Using CP2K 2026.2 with PBE, the electron affinity and minimum direct gap were calculated for 14 films with (11-20) faces. The table below shows what came out. The crystal structures used here were relaxed beforehand with a different method, LDA.

| crystal | crystal structure | film | electron affinity (eV) | minimum direct gap (eV) |
|---|---|---|---|---|
| Al2Ga3As2P3(11-20) | R3m | 5.8 Å | 5.1 | 0.402 |
| GaAlP2(11-20) | P3m1 | 5.7 Å | 4.6 | 1.439 |
| Si2GeC(11-20) | P3m1 | 6.8 Å | 4.4 | 0.158 |
| Ga3AsP2(11-20) | P3m1 | 7.7 Å | 4.1 | 1.529 |
| CdSnTe2(11-20) | R-3m | 4.3 Å | 4.0 | 1.327 |
| CdHgTeS(11-20) | P3m1 | 6.5 Å | 4.0 | 1.460 |
| GaInSb2(11-20) | P3m1 | 8.8 Å | 3.8 | 1.258 |
| GaAlSb2(11-20) | R3m | 4.3 Å | 3.7 | 1.406 |
| MgSnTeS(11-20) | R3m | 18.3 Å | 3.6 | 0.538 |
| Zn3Cd2Se2S3(11-20) | R3m | 3.9 Å | 3.4 | 2.502 |
| ZnS(11-20) | R3m | 5.6 Å | 3.3 | 2.844 |
| ScZnAlO4(11-20) | R3m | 4.8 Å | 2.6 | 3.087 |
| LuScO3(11-20) | P3m1 | 5.1 Å | 1.4 | 2.820 |
| RbScO2(11-20) | R-3m | 8.0 Å | 1.1 | 2.220 |

As a rule, crystals with a larger electron affinity have a smaller minimum direct gap, though the rule does not hold in every case. We can see an exception when we compare Ga3AsP2(11-20) with MgSnTeS(11-20). Ga3AsP2(11-20) has the larger electron affinity (4.1 eV against 3.6 eV), and yet its minimum direct gap of 1.529 eV is larger than the 0.538 eV of MgSnTeS(11-20).

Taking the mean minimum direct gap over the 3 crystals that contain zinc gives 2.811 eV. For the remaining crystals, the mean is 1.323 eV. Of all the crystals in the table, ScZnAlO4(11-20) has the largest minimum direct gap, at 3.087 eV, and Si2GeC(11-20) has the smallest minimum direct gap, at 0.158 eV.